Elastic constant C12 and birefringence of crystals of three elements

Listed here are 9 crystals of three elements together with their elastic constant C12 and birefringence, which were obtained from PBEsol calculations in the unnamed code.

| crystal | structure | C12 (GPa) | birefringence, extraordinary less ordinary index |
|---|---|---|---|
| ZrZnN2 | P3m1 | 132.60 | -0.31 |
| BeSeO4 | I-4 | -11.47 | 0.03 |
| Ba2ClF3 | R3m | 29.49 | -0.01 |
| ZrGeO4 | I4_1/amd | 79.60 | 0.11 |
| MgZn4S5 | I-4m2 | 35.48 | -0.03 |
| In2SiF6 | Fm-3m | 19.99 | 0.00 |
| TiSiO4 | F-43m | 105.07 | 0.00 |
| Be5CdTe6 | P31m | 36.84 | 0.02 |
| Si7GeC8 | P3m1 | 112.00 | 0.06 |

Across the table, the elastic constant C12 ranges from -11.47 GPa for BeSeO4 to 132.60 GPa for ZrZnN2. Within this set, the birefringence does not follow the elastic constant C12 in any obvious way.